**A table of change in volume per atom and distance to the site's neighbours for selenium-doped crystals**

I calculated the change in volume per atom and distance to the site's neighbours of 8 selenium-doped crystals with PBE. The program used was VASP 6.6.1. The results are collected in the table.

| crystal | crystal structure | defect | change in volume (%) | mean distance to neighbours (Å) |
|---|---|---|---|---|
| ScAlN2 | R-3m | Se-doped, cell of 28 atoms | 6.38 | 2.4526 |
| Ga2SbAs | P-4m2 | Se-doped, cell of 32 atoms | −0.18 | 2.6241 |
| YSc2In2N5 | Cm | Se-doped, cell of 30 atoms | 4.88 | 2.6024 |
| MgCdTe2 | P-4m2 | Se-doped, cell of 32 atoms | −1.37 | 2.6780 |
| Al2CO | Ima2 | Se-doped, cell of 32 atoms | 5.73 | 2.3556 |
| CaHCl | P6_3/mmc | Se-doped, cell of 24 atoms | 0.64 | 3.0193 |
| InN | wurtzite | Se-doped, cell of 36 atoms | 4.03 | 2.6045 |
| Ga4AsP3 | R-3m | Se-doped, cell of 32 atoms | 0.80 | 2.5492 |

The table spans values of the distance to the site's neighbours from 2.3556 Å to 3.0193 Å. The top value is found for Se-doped CaHCl. The bottom value is found for Se-doped Al2CO. Crystals with a larger change in volume per atom tend to have a smaller distance to the site's neighbours. This is a general trend and not a strict rule. Comparing Se-doped ScAlN2 and Se-doped Al2CO shows an exception. The change in volume per atom is larger for Se-doped ScAlN2 (6.38 %) than for Se-doped Al2CO (5.73 %). The distance to the site's neighbours, however, is larger for Se-doped ScAlN2 (2.4526 Å) than for Se-doped Al2CO (2.3556 Å).